What follows is a table of elastic constant C44, volume per atom and Young's modulus for 19 crystals of space group P3m1, computed with PET-MAD-S 1.6+D3(BJ) in UPET.

```
crystal      C44 (GPa)  volume per atom (Å³)  Young's modulus (GPa)
Ga3As2P             38                  21.6                 108.87
GePbC2              65                  15.0                 198.45
GaBPN               76                  11.6                 276.05
Bi5SbTe6            22                  34.3                  40.63
AlGa2P3             43                  20.1                 122.80
GaIn3Se4             9                  28.2                  41.17
AlGa4InAs6          30                  23.4                  93.40
TiSnSe4              7                  24.3                  49.44
Ga7InTe3Se5          9                  27.2                  44.71
GaInSb2             20                  31.4                  62.82
AlGaInN3            70                  12.3                 225.82
AlGa2As3            36                  22.5                 101.40
Al3As2P             37                  21.8                 106.43
MgZnAsI              4                  28.5                  32.85
MgZnHgS3            17                  22.3                  54.28
ZnHgBiI             11                  34.9                  31.36
TiSn2Se2S4          11                  22.6                  58.74
In3As2P             22                  27.1                  66.88
Ga8Te2Se5S          10                  25.4                  48.23
```

Crystals with a higher Young's modulus mostly have a higher elastic constant C44 as well, though not in every case. Against the tendency, TiSnSe4 and ZnHgBiI stand the other way round in elastic constant C44: TiSnSe4 has the higher Young's modulus (49.44 GPa vs. 31.36 GPa), but an elastic constant C44 of 7 GPa, which is lower than 11 GPa. There is also a mismatch between TiSn2Se2S4 and Bi5SbTe6. With 58.74 GPa, TiSn2Se2S4 has a higher Young's modulus than Bi5SbTe6 at 40.63 GPa, and still the elastic constant C44 of TiSn2Se2S4, 11 GPa, is lower than the 22 GPa found for Bi5SbTe6.